Density, mean nearest-neighbour distance and formation energy of crystals that contain hafnium

Calculations with PBEsol in CP2K 2026.2 were carried out for 14 crystals that contain hafnium, and the resulting density, mean nearest-neighbour distance and formation energy are tabulated below. The mean atomic mass is not a calculated result but follows from the formula.

\begin{tabular}{lrrrr}
\hline
crystal & density (g/cm³) & mean nearest-neighbour distance (Å) & mean atomic mass (u) & formation energy (eV/atom) \\
\hline
Ba2HfSe2S2 (I4/mmm) & 5.6 & 2.7487 & 96.46 & -1.9704 \\
HfZn2Ge (P4/mmm) & 9.8 & 2.7816 & 95.47 & -0.3585 \\
Hf3Nb2S10 (I4/mmm) & 6.2 & 2.6207 & 69.46 & -1.0867 \\
ZrHfPb2O6 (I4/m) & 9.2 & 2.1955 & 78.01 & -2.6319 \\
HfNbW2Mo4 (P4/mmm) & 13.2 & 2.7496 & 127.86 & -0.1068 \\
HfTi3WC5 (R3m) & 9.0 & 2.1723 & 56.60 & -0.8069 \\
HfTi3Se8 (C2/m) & 6.0 & 2.5231 & 79.49 & -1.0310 \\
HfW2Si6 (C2/m) & 9.2 & 2.6297 & 79.41 & -0.4129 \\
HfNiSi2 (P4/mmm) & 8.7 & 2.6858 & 73.34 & -0.5329 \\
ZrHfTiPb3O9 (Pm) & 8.7 & 2.0819 & 72.21 & -2.5484 \\
Hf2PdPtSiGe (Pmm2) & 11.3 & 2.6133 & 126.53 & -0.9724 \\
HfO2 (fluorite) & 11.1 & 2.1676 & 70.16 & -3.6794 \\
ZrHf3O8 (C222) & 7.5 & 2.0456 & 62.89 & -3.6206 \\
ZrHf3Nb2N6 (P3m1) & 11.1 & 2.2210 & 74.71 & -1.7870 \\
\hline
\end{tabular}

The formation energy ranges from -3.6794 eV/atom for HfO2 to -0.1068 eV/atom for HfNbW2Mo4. Where the mean nearest-neighbour distance is larger, the formation energy is usually higher too.

An exception is Ba2HfSe2S2: its mean nearest-neighbour distance is larger than that of HfTi3WC5 (2.7487 Å against 2.1723 Å), yet its formation energy is lower (-1.9704 eV/atom against -0.8069 eV/atom). A similar mean nearest-neighbour distance does not imply a similar formation energy: HfTi3WC5 and HfO2 have 2.1723 Å and 2.1676 Å but -0.8069 eV/atom and -3.6794 eV/atom. Averaged over the 4 crystals that contain oxygen, the formation energy is -3.1201 eV/atom. Over the other crystals it is -0.9065 eV/atom.